The following density of states near the Fermi level and work function values were obtained from GPAW 26.7.0 calculations with r2SCAN. The set comprised 6 films that contain calcium. The structures were not relaxed in these runs. They had been relaxed earlier with PBEsol.

| crystal | crystal structure | film | DOS within 0.2 eV of the Fermi level (states/eV per atom) | work function (eV) |
|---|---|---|---|---|
| CaAlSi(11-20) | P-6m2 | 10.5 Å | 0.418 | 4.243 |
| CaGeBP(100) | – | 8 Å, Ge at the surface | 0.251 | 3.734 |
| CaSi(100) | – | 11 Å, Ca at the surface | 0.422 | 3.623 |
| SrCaMg4(10-10) | P6_3mc | 11.0 Å | 0.807 | 2.982 |
| Ba2Ca3Si5(100) | – | 11 Å, Ba at the surface | 0.666 | 2.886 |
| Ca3Au(100) | Pnma | 7.8 Å | 0.687 | 2.533 |

In most cases, the crystals with the larger work function showed the lower density of states near the Fermi level. Against the tendency, CaAlSi(11-20) shows a larger work function than CaGeBP(100) (4.243 eV vs. 3.734 eV), while its density of states near the Fermi level is higher (0.418 states/eV per atom vs. 0.251 states/eV per atom). SrCaMg4(10-10) came out with the highest density of states near the Fermi level, 0.807 states/eV per atom. At the other end, CaGeBP(100) gave 0.251 states/eV per atom.